### Results for crystals of the CdI2 type: elastic constant C33, elastic constant C12, formation energy and elastic constant C13

All values below come from rev-vdW-DF2 calculations in VASP and give the elastic constant C33, elastic constant C12, formation energy and elastic constant C13 of 8 crystals of the CdI2 type.

<table>
<tr><th>crystal</th><th>C33 (GPa)</th><th>C12 (GPa)</th><th>formation energy (eV/atom)</th><th>C13 (GPa)</th></tr>
<tr><td>GeSe2</td><td>26</td><td>41</td><td>-0.127</td><td>20.95</td></tr>
<tr><td>TaS2</td><td>52</td><td>33</td><td>-1.181</td><td>12.88</td></tr>
<tr><td>HfS2</td><td>40</td><td>27</td><td>-1.730</td><td>8.61</td></tr>
<tr><td>HfSe2</td><td>40</td><td>23</td><td>-1.347</td><td>8.57</td></tr>
<tr><td>TiTe2</td><td>47</td><td>21</td><td>-0.720</td><td>18.21</td></tr>
<tr><td>MgCl2</td><td>25</td><td>18</td><td>-2.067</td><td>7.63</td></tr>
<tr><td>FeBr2</td><td>28</td><td>18</td><td>-0.637</td><td>9.89</td></tr>
<tr><td>HfTe2</td><td>41</td><td>14</td><td>-0.819</td><td>11.77</td></tr>
</table>

The formation energy ranges from -2.067 eV/atom for MgCl2 to -0.127 eV/atom for GeSe2. Crystals with a higher formation energy tend to have a higher elastic constant C13 as well. Exceptions exist, among them FeBr2 and TaS2. The formation energy of FeBr2 is higher (-0.637 eV/atom versus -1.181 eV/atom), while its elastic constant C13 is lower (9.89 GPa versus 12.88 GPa). The formation energy climbs through the series HfS2 -1.730 eV/atom, HfSe2 -1.347 eV/atom, HfTe2 -0.819 eV/atom, one group step at a time.